Crystals that contain lithium: longitudinal speed of sound and bulk modulus

The table lists longitudinal speed of sound and bulk modulus for 7 crystals that contain lithium. All values are calculated with SevenNet-l3i5 in SevenNet.

| crystal | longitudinal speed of sound (km/s) | bulk modulus (GPa) |
|---|---|---|
| NaLiB2C2 (P-6m2) | 10.683 | 140.3 |
| Li2NbSbO6 (P4/m) | 7.473 | 138.7 |
| NaLiTa2O6 (Cmmm) | 6.324 | 137.5 |
| LiTa2AuO6 (R3) | 4.533 | 118.5 |
| LiReO4 (Fd-3m) | 3.166 | 37.3 |
| Sr2Li2AlSn (P6_3mc) | 3.613 | 24.8 |
| Sr4Li4Al3Sn (P3m1) | 3.783 | 23.2 |

The highest bulk modulus belongs to NaLiB2C2 at 140.3 GPa, the lowest bulk modulus to Sr4Li4Al3Sn at 23.2 GPa. Mostly, a crystal with a higher longitudinal speed of sound also has a higher bulk modulus. An exception is Sr4Li4Al3Sn: its longitudinal speed of sound is higher than that of LiReO4 (3.783 km/s against 3.166 km/s), yet its bulk modulus is lower (23.2 GPa against 37.3 GPa).